**Films that contain indium: calculated ionisation energy, minimum direct gap and surface energy**

This table summarises the ionisation energy, minimum direct gap and surface energy of 10 films that contain indium. Each value comes from an LDA calculation run in VASP 6.6.1.

| crystal | crystal structure | film | ionisation energy (eV) | minimum direct gap (eV) | surface energy (J/m²) |
|---|---|---|---|---|---|
| ScInO3(10-11) | R-3 | 13.2 Å | 6.407 | 2.550 | 1.9 |
| InGaZnO4(11-20) | R3m | 8.2 Å | 6.319 | 1.607 | 1.3 |
| ScInCdO4(11-20) | R3m | 5.1 Å | 5.670 | 1.481 | 1.3 |
| ScInCu2O4(010) | C2/m | 4.8 Å | 4.649 | 0.818 | 1.2 |
| GaIn2AsP2(010) | Imm2 | 6.1 Å | 5.071 | 0.750 | 0.9 |
| Ga2InAs3(010) | Imm2 | 18.3 Å | 5.035 | 0.566 | 0.8 |
| Ga2InSbAs2(11-20) | P3m1 | 8.4 Å | 4.945 | 0.889 | 0.6 |
| InCuPI(11-20) | R3m | 18.6 Å | 5.092 | 0.787 | 0.5 |
| Al2InBSb4(11-20) | R3m | 8.4 Å | 4.889 | 0.710 | 0.5 |
| InBP2(11-20) | R3m | 3.6 Å | 5.546 | 1.167 | 0.3 |

Sorting the table by ionisation energy shows the minimum direct gap generally increasing as well, with some exceptions. For Ga2InAs3(010) and ScInCu2O4(010) the pattern is reversed: Ga2InAs3(010) has the higher ionisation energy (5.035 eV vs 4.649 eV) but the smaller minimum direct gap (0.566 eV vs 0.818 eV). Averaged over the 4 crystals that contain oxygen, the minimum direct gap is 1.614 eV. The remaining crystals average 0.811 eV.